# Point defects in crystals that contain ruthenium: calculated density of states near the Fermi level and defect formation energy

For each of 10 point defects in crystals that contain ruthenium, the workflow calculated the density of states near the Fermi level and defect formation energy with LDA, using GPAW 26.7.0. The results are collected in the following table.

| crystal | crystal structure | defect | DOS within 0.4 eV of the Fermi level (states/eV per atom) | defect formation energy (eV) |
|---|---|---|---|---|
| LaRu2 | cubic Laves | Ru-on-La antisite, cell of 24 atoms | 1.410 | 2.66 |
| CoIrRu | P3m1 | Ir vacancy, cell of 26 atoms | 1.337 | 2.63 |
| TaNbRu6 | P4/mmm | Ta vacancy, cell of 31 atoms | 1.173 | 4.90 |
| AlRu3 | Fm-3m | Ru vacancy (next to 4 Al and 4 Ru), cell of 31 atoms | 1.161 | 0.32 |
| Ti2TaRu3 | P4/mmm | Ru-on-Ti antisite, cell of 24 atoms | 0.698 | 2.68 |
| TiIrRu2O8 | Cmm2 | Ru vacancy (site 1 of 2), cell of 23 atoms | 0.607 | 4.11 |
| Ti2NiRuSi2 | R-3m | Si-on-Ni antisite, cell of 24 atoms | 0.541 | 1.27 |
| NbAlRu2 | Heusler | Nb vacancy, cell of 31 atoms | 0.435 | 4.63 |
| Al4Ni2AgRu | P4/mmm | Ni vacancy (site 1 of 2), cell of 31 atoms | 0.430 | 1.21 |
| Al6NiRu | P-6m2 | Al vacancy (next to 3 Ru), cell of 31 atoms | 0.302 | 1.41 |

In this table, defect formation energy and density of states near the Fermi level show no clear relation to each other. If the crystals that contain nickel are taken separately, their 3 values of density of states near the Fermi level average 0.424 states/eV per atom, whereas the others average 0.974 states/eV per atom. Of the crystals in the table, the Ru-on-La antisite in LaRu2 has the highest density of states near the Fermi level, at 1.410 states/eV per atom, and the Al vacancy in Al6NiRu the lowest density of states near the Fermi level, at 0.302 states/eV per atom. For the Ru-on-La antisite in LaRu2 and the Ru-on-Ti antisite in Ti2TaRu3, the defect formation energy is almost equal, at 2.66 eV and 2.68 eV, whereas the density of states near the Fermi level is clearly different, at 1.410 states/eV per atom and 0.698 states/eV per atom.

The defects are neutral, and their energies refer to atoms exchanged with the pure elements.